**Calculated values of band gap and effective electron mass for crystals that contain oxygen**

The table lists the band gap and effective electron mass of 10 crystals that contain oxygen, calculated with PBEsol in CP2K. Structural relaxation had been carried out with r2SCAN before the present calculations. Mean atomic masses are obtained from the formula and are not results of the calculations.

| crystal | structure | band gap (eV) | mean atomic mass (u) | electron mass (mₑ) |
|---|---|---|---|---|
| Ag2PbO2 | I4_1/amd | 0.8 | 91.0 | 0.287 |
| MoSnO5 | Pmc2_1 | 1.3 | 42.1 | 1.695 |
| Ti2SiGeO8 | Imm2 | 1.4 | 27.0 | 1.185 |
| CaTiO3 | cubic perovskite | 1.8 | 27.2 | 0.516 |
| ZrTiPb2O6 | Fm-3m | 2.2 | 64.9 | 0.694 |
| GaSnBO4 | Pnma | 2.9 | 37.6 | 0.682 |
| GaI3O9 | P6_3 | 3.2 | 45.7 | 0.779 |
| SrZrAl2O6 | R32 | 3.5 | 32.9 | 1.375 |
| CaSeO4 | Cmcm | 3.8 | 30.5 | 0.563 |
| YScAl2O6 | P-3m1 | 3.9 | 28.4 | 0.422 |

The effective electron mass spans from 0.287 mₑ for Ag2PbO2 to 1.695 mₑ for MoSnO5. No systematic trend connects the effective electron mass with the band gap in the table.